Computed refractive index and minimum direct gap of crystals that contain sodium

For 12 crystals that contain sodium, the table gives refractive index and minimum direct gap. The values come from PBEsol calculations run in VASP.

| crystal | structure | long-wavelength refractive index | minimum direct gap (eV) |
|---|---|---|---|
| NaRePb2O6 | Fm-3m | 2.7 | 1.39 |
| NaLaTi2O6 | I-42m | 2.6 | 2.08 |
| Na2TaNbO6 | Fm-3m | 2.4 | 1.90 |
| Na3AsS3 | R3c | 2.2 | 2.30 |
| Ba2NaIO6 | Fm-3m | 1.9 | 2.45 |
| BaNa4S2I2 | P4/mmm | 1.9 | 1.86 |
| Na3BrCl2 | I4/mmm | 1.6 | 4.56 |
| NaBH4 | F-43m | 1.6 | 6.66 |
| NaAlO2 | P4_12_12 | 1.6 | 3.63 |
| Na2BH4ClO4 | P4/nmm | 1.6 | 4.64 |
| NaMgF3 | Pnma | 1.4 | 6.87 |
| NaSbF6 | Fm-3m | 1.3 | 5.02 |

Refractive index ranges from 1.3 for NaSbF6 up to 2.7 for NaRePb2O6. On the whole, refractive index runs against minimum direct gap: where the minimum direct gap is larger, the refractive index tends to be lower. Compare NaLaTi2O6 with BaNa4S2I2. NaLaTi2O6 has the larger minimum direct gap, 2.08 eV against 1.86 eV, and still its refractive index of 2.6 is higher than the 1.9 of BaNa4S2I2. The 6 crystals that contain oxygen have a mean refractive index of 2.1, the others one of 1.7.